# Single layers that contain chlorine: band gap and ionisation energy

The table below gives the band gap and ionisation energy of 14 single layers that contain chlorine. All values come from PBEsol calculations carried out in GPAW.

| crystal | band gap (eV) | ionisation energy (eV) |
|---|---|---|
| CaMg2Cl6 | 5.50 | 8.207 |
| Mg2ZnCl6 | 4.86 | 7.868 |
| InClO | 2.75 | 7.669 |
| CdGeCl6 | 2.66 | 7.661 |
| CaHgCl4 | 2.76 | 7.660 |
| ZnGeCl6 | 2.63 | 7.649 |
| HgGeCl6 | 2.48 | 7.456 |
| MgZnBrCl3 | 4.09 | 7.425 |
| AsCl3 | 2.96 | 7.225 |
| Bi2BrClO2 | 2.48 | 7.205 |
| ZrSnN2Cl2 | 1.34 | 7.024 |
| AgBiCl4 | 1.62 | 6.225 |
| CdBiSe2Cl | 0.76 | 5.691 |
| SrSbSe2Cl | 0.29 | 5.394 |

- CaMg2Cl6 shows the highest ionisation energy in the table (8.207 eV), while SrSbSe2Cl shows the lowest (5.394 eV).
- Crystals with a higher ionisation energy mostly have a larger band gap as well.
- One exception concerns CdGeCl6 and MgZnBrCl3: CdGeCl6 has the higher ionisation energy, 7.661 eV compared with 7.425 eV, but its band gap, 2.66 eV, is smaller than the 4.09 eV of MgZnBrCl3.